Calculated maximum atomic spin moment and density of states near the Fermi level of sheets that contain vanadium

The following table gives the maximum atomic spin moment and density of states near the Fermi level for 7 sheets that contain vanadium. Every entry is the result of an LDA calculation performed with Quantum ESPRESSO. The crystal structures used here had previously been relaxed with PBE+D3(BJ).

| crystal | form | max. spin moment of an atom (μB) | DOS within 0.2 eV of the Fermi level (states/eV per atom) |
|---|---|---|---|
| VAsBr | 3 layers | 0.1 | 1.00 |
| VClO | single layer | 1.5 | 0.91 |
| V2CO2 | 3 layers | 0.2 | 0.82 |
| VTeSe | 2 layers | 0.5 | 0.81 |
| VS2 | single layer | 0.0 | 0.79 |
| VSe2 | 4 layers | 0.0 | 0.76 |
| TaVTe4 | 2 layers | 0.7 | 0.71 |

The density of states near the Fermi level gives little indication of the maximum atomic spin moment here. The two do not appear to be related in any clear way.